## Band gap, volume per atom and density of crystals of four elements

For 7 crystals of four elements, the band gap, volume per atom and density were calculated with RPBE, using GPAW 26.7.0. The results are given in the following table.

```
crystal    structure  band gap (eV)  volume per atom (Å³)  density (g/cm³)
LaLuAl2O6      Fm-3m           3.31                 10.92              7.1
ZnCd2SeS2       P3m1           1.10                 26.08              4.6
Al4SbAs2P         Pm           0.87                 24.89              3.4
LaTaP2Cl2       R-3m           0.00                 24.01              5.2
InAuPd3Sn       P3m1           0.00                 18.10             11.5
AlGa2SbP2       P3m1           0.00                 24.48              4.0
TiCoNiMo       F-43m           0.00                 13.34              8.1
```

The volume per atom was largest for ZnCd2SeS2, at 26.08 Å³, and smallest for LaLuAl2O6, at 10.92 Å³. Crystals with a higher density generally had a smaller volume per atom.

A comparison of InAuPd3Sn and LaLuAl2O6 gave a contrary result: InAuPd3Sn had a higher density (11.5 g/cm³, against 7.1 g/cm³ for LaLuAl2O6), but its volume per atom was larger (18.10 Å³, against 10.92 Å³). InAuPd3Sn was denser than LaLuAl2O6 even though its atoms occupied more volume. The explanation was the mean atomic mass, which was 125 u for InAuPd3Sn compared with 46 u for LaLuAl2O6.